Crystals of three elements and their calculated maximum zone-centre phonon frequency without LO shift, shear modulus, Debye temperature and elastic constant C11

The table below lists the maximum zone-centre phonon frequency without LO shift, shear modulus, Debye temperature and elastic constant C11 of 9 crystals of three elements. All values were calculated with PET-MAD-S 1.6 in UPET.

| crystal | structure | max. phonon at Γ, no LO shift (cm⁻¹) | shear modulus (GPa) | elastic Debye temperature (K) | C11 (GPa) |
|---|---|---|---|---|---|
| Mg4Bi2O9 | P-3c1 | 651 | 78.0 | 514 | 258 |
| Y4AlN5 | R-3m | 617 | 90.5 | 560 | 279 |
| ZrHf4N5 | R-3m | 523 | 130.7 | 473 | 388 |
| KTaO3 | cubic perovskite | 487 | 117.8 | 580 | 394 |
| Ge3TeS2 | P-3m1 | 228 | 38.1 | 320 | 109 |
| K3SI | R3 | 221 | 6.0 | 160 | 20 |
| LaGa3Ag | I-4m2 | 215 | 37.2 | 272 | 124 |
| ZnCdTe2 | P3m1 | 174 | 14.0 | 166 | 61 |
| LaAlHg2 | Heusler | 148 | 8.7 | 111 | 85 |

- In most cases, a higher Debye temperature goes together with a higher shear modulus.
- Y4AlN5 is an exception to this trend: its Debye temperature is higher than that of ZrHf4N5 (560 K against 473 K), yet its shear modulus is lower (90.5 GPa against 130.7 GPa).
- Of all entries, KTaO3 shows the highest Debye temperature, at 580 K, while LaAlHg2 shows the lowest Debye temperature, at 111 K.